The values in the table below are the maximum atomic spin moment and distance to the site's neighbours of 11 niobium-doped crystals, calculated with PBE using VASP.

| crystal | crystal structure | defect | max. spin moment of an atom (μB) | mean distance to neighbours (Å) |
|---|---|---|---|---|
| TiVO4 | Cmmm | Nb-doped, cell of 24 atoms | 1.163 | 1.99 |
| MgZnW2O8 | P2 | Nb-doped, cell of 24 atoms | 0.114 | 2.03 |
| CaWO4 | I4_1/a | Nb-doped, cell of 24 atoms | 0.142 | 1.87 |
| Na6Sn2S7 | C2/c | Nb-doped, cell of 30 atoms | 0.462 | 2.32 |
| Na2WO4 | spinel | Nb-doped, cell of 28 atoms | 0.184 | 1.87 |
| Zr2TiSiO8 | I-4m2 | Nb-doped, cell of 36 atoms | 0.601 | 2.19 |
| TiFeSb | half-Heusler | Nb-doped, cell of 24 atoms | 1.225 | 2.56 |
| HfO2 | I4_1/amd | Nb-doped, cell of 30 atoms | 0.682 | 2.06 |
| TaCrO4 | Cmmm | Nb-doped, cell of 24 atoms | 2.772 | 2.01 |
| Si3Ge3N8 | C2 | Nb-doped, cell of 28 atoms | 0.644 | 2.00 |
| ZnWO4 | P2/c | Nb-doped, cell of 24 atoms | 0.085 | 2.03 |

Averaged over the 8 crystals that contain oxygen, the distance to the site's neighbours is 2.01 Å, compared with 2.29 Å for the rest. The maximum atomic spin moment and the distance to the site's neighbours do not seem to be connected in any obvious way here.